Values of maximum zone-centre phonon frequency without LO shift and minimum optical phonon frequency are given for 10 crystals of four elements. All were calculated with PET-OMat-S in UPET.

| crystal | structure | max. phonon at Γ, no LO shift (cm⁻¹) | min. optical phonon at Γ (cm⁻¹) |
|---|---|---|---|
| FeRuBi2O6 | C2/m | 633.2 | -242 |
| Ca2SnPbO6 | I4/m | 680.5 | -188 |
| MgCd2MoO6 | I4/m | 796.9 | -156 |
| ZnHg2TeSe2 | P-3m1 | 132.3 | -64 |
| Zn3Hg2Se3S2 | R3m | 295.4 | 23 |
| Zn2HgTe2Se | I-4m2 | 180.4 | 28 |
| ZnHgSeS | P3m1 | 277.8 | 37 |
| LiNd2AgSb4 | P-4m2 | 321.4 | 48 |
| ZrHf2Cr3N6 | Amm2 | 690.7 | 101 |
| GaCuW2O8 | P2 | 817.3 | 108 |

A relation between minimum optical phonon frequency and maximum zone-centre phonon frequency without LO shift cannot be made out from these values.

Phonon frequencies below zero in this table are imaginary frequencies written as negative numbers. A structure with such frequencies is not stable in this form.